Calculations with r2SCAN in the unnamed code gave bulk moduli for 9 crystals of space group Pm-3m. The results are listed below. The mean atomic mass follows directly from the formula. It was not calculated.

```
crystal  mean atomic mass (u)  bulk modulus (GPa)
WCo3                       90                 295
Co3InN                     61                 215
TiCo3                      56                 202
BeNi                       34                 197
NiZn                       62                 170
Cu3Al                      54                 151
CuZn                       64                 135
MgAu                      111                  92
YAl3                       42                  82
```

Sorting by bulk modulus gives no clear order in the mean atomic mass. The mean bulk modulus is 237 GPa for the 3 crystals that contain cobalt. It is 138 GPa for the rest.